Density of states near the Fermi level, mean nearest-neighbour distance, density and formation energy across crystals of three elements

The table below holds calculated values of density of states near the Fermi level, mean nearest-neighbour distance, density and formation energy for 12 crystals of three elements. All of them come from PBEsol runs in CP2K 2026.2.

| crystal | structure | DOS within 0.2 eV of the Fermi level (states/eV per atom) | mean nearest-neighbour distance (Å) | density (g/cm³) | formation energy (eV/atom) |
|---|---|---|---|---|---|
| CaTi2S4 | C2/m | 0.58 | 2.478 | 3.20 | -1.709 |
| Cu4PdSn | C2 | 0.35 | 2.617 | 9.60 | -0.017 |
| TaW2Si6 | C2/m | 0.24 | 2.629 | 9.58 | -0.416 |
| Sr2AgPt | R3m | 0.61 | 2.947 | 5.80 | -0.375 |
| NiCu2Pt | P4/mmm | 1.37 | 2.571 | 12.98 | -0.048 |
| Al5CoCu | Cm | 0.37 | 2.517 | 4.28 | -0.202 |
| Ta3MoC2 | P3m1 | 0.30 | 2.155 | 13.81 | -0.580 |
| TaRuO4 | Cmmm | 0.65 | 1.986 | 8.67 | -1.996 |
| Ti2VC3 | P-3m1 | 0.33 | 2.108 | 5.33 | -0.820 |
| CrMo2N3 | P-6m2 | 0.62 | 2.102 | 8.51 | -0.623 |
| TiWSe5 | I4mm | 0.62 | 2.384 | 4.00 | -0.083 |
| Ti2Cu3Ag | P3m1 | 0.83 | 2.640 | 7.76 | 0.099 |

The table shows a tendency for the formation energy to increase with the mean nearest-neighbour distance. TaW2Si6 breaks the pattern relative to TiWSe5. Its mean nearest-neighbour distance is larger (2.629 Å against 2.384 Å), and still its formation energy is lower (-0.416 eV/atom against -0.083 eV/atom). Of all entries, Sr2AgPt reaches the largest mean nearest-neighbour distance (2.947 Å), while TaRuO4 stays at the smallest (1.986 Å).